## Point defects in crystals that contain sodium: calculated maximum shift of a host atom and defect formation energy

The maximum shift of a host atom and defect formation energy in this table belong to 10 point defects in crystals that contain sodium and result from calculations with SevenNet-l3i5 in SevenNet.

| crystal | crystal structure | defect | max. shift of a host atom (Å) | defect formation energy (eV) |
|---|---|---|---|---|
| BaNaZrNbO6 | F-43m | Na interstitial, cell of 31 atoms | 1.1 | 0.60 |
| NaYS2 | R-3m | Na interstitial, cell of 29 atoms | 0.5 | 0.64 |
| NaZnAs | P4/nmm | Zn interstitial, cell of 25 atoms | 0.4 | 1.80 |
| Ba3NaN | P6_3/mmc | N vacancy, cell of 29 atoms | 0.3 | 1.64 |
| NaLiTaNbO6 | C2 | O vacancy (site 1 of 3), cell of 29 atoms | 0.2 | 5.73 |
| K2NaCl3 | P-3m1 | Na vacancy, −1.2% biaxial strain in the (0001) plane, cell of 23 atoms | 0.2 | 3.81 |
| NaFe4Sb12 | Im-3 | Fe vacancy, cell of 33 atoms | 0.2 | 0.80 |
| NaBr | rock salt | Br vacancy, cell of 31 atoms | 0.1 | -1.11 |
| NaLiNb2O6 | R3 | Na-on-Li antisite, cell of 40 atoms | 0.1 | 0.32 |
| Na2Sb4O11 | R-3c | Na vacancy, cell of 33 atoms | 0.1 | 4.53 |

If you sort by maximum shift of a host atom, the defect formation energies come out with no clear pattern. The defects here are neutral, and the pure elements serve as the reference for the exchanged atoms.